**Table of shear modulus, minimum optical phonon frequency and maximum zone-centre phonon frequency without LO shift for crystals that contain gallium**

Below are the calculated shear modulus, minimum optical phonon frequency and maximum zone-centre phonon frequency without LO shift of 13 crystals that contain gallium. All values come from PBEsol calculations in VASP.

```
crystal             shear modulus (GPa)  min. optical phonon at Γ (cm⁻¹)  max. phonon at Γ, no LO shift (cm⁻¹)
GaCuTe2 (I-42d)                    26.6                             55.0                                205.04
Zr2GaSb3 (P-4m2)                   71.0                             86.7                                205.65
GaAlSb2 (R-3m)                     18.0                             79.7                                211.59
GaSb2AsP2 (Imm2)                   27.0                             48.1                                230.88
AlGa3Sb4 (R3m)                     30.6                             38.2                                320.63
Al3Ga2Sb4As (R3m)                  31.3                             32.4                                330.99
GaInCdS4 (P222)                    19.7                             56.7                                334.20
Al2GaNi2 (P3m1)                    89.9                            158.9                                369.42
Ga3In2P5 (R3m)                     41.8                             42.9                                372.67
Ga2InN3 (I-4m2)                    82.5                            121.5                                642.66
Sc3Ga2InN6 (P3m1)                 112.0                             75.0                                656.65
AlGa2N3 (P-3m1)                   169.6                            139.6                                693.88
ScAl2Ga3N6 (P-4m2)                 78.4                             93.2                                771.95
```

AlGa2N3 shows the highest shear modulus in the table, 169.6 GPa, while GaAlSb2 shows the lowest, 18.0 GPa. The maximum zone-centre phonon frequency without LO shift and the shear modulus tend to rise together: a higher maximum zone-centre phonon frequency without LO shift usually comes with a higher shear modulus. The tendency fails for GaInCdS4 and Zr2GaSb3. Although GaInCdS4 has the higher maximum zone-centre phonon frequency without LO shift, 334.20 cm⁻¹ against 205.65 cm⁻¹, its shear modulus of 19.7 GPa is lower than the 71.0 GPa of Zr2GaSb3.